# Minimum direct gap and mean nearest-neighbour distance for a set of sheets that contain thallium

Calculations with VASP 6.6.1 at the r2SCAN level have now been completed for 9 sheets that contain thallium, and the table gives their minimum direct gap and mean nearest-neighbour distance.

```
crystal                                   form  minimum direct gap (eV)  mean nearest-neighbour distance (Å)
GaTlSeS                           single layer                     0.75                               2.5271
Ga3Tl3Te2Se4                      single layer                     0.79                               2.5822
Tl2O          turned 180°, Tl over a deeper Tl                     1.12                               2.5408
Tl2Pt4Bi3I3                       single layer                     1.41                               2.7611
Tl2Pt4Bi3Br3                      single layer                     1.53                               2.7140
Tl2Pt4Bi3Cl3                      single layer                     1.61                               2.6500
Tl2S                              single layer                     1.97                               2.9120
Tl2Se                             single layer                     1.98                               3.0242
TlBr                              single layer                     3.55                               3.0830
```

Crystals with a larger mean nearest-neighbour distance mostly have a larger minimum direct gap as well, though not in every case. Against this trend, Tl2Pt4Bi3I3 has a larger mean nearest-neighbour distance than Tl2Pt4Bi3Cl3 (2.7611 Å and 2.6500 Å), but its minimum direct gap of 1.41 eV is smaller than the 1.61 eV of Tl2Pt4Bi3Cl3. The largest minimum direct gap in the table belongs to TlBr, at 3.55 eV, and the smallest to GaTlSeS, at 0.75 eV.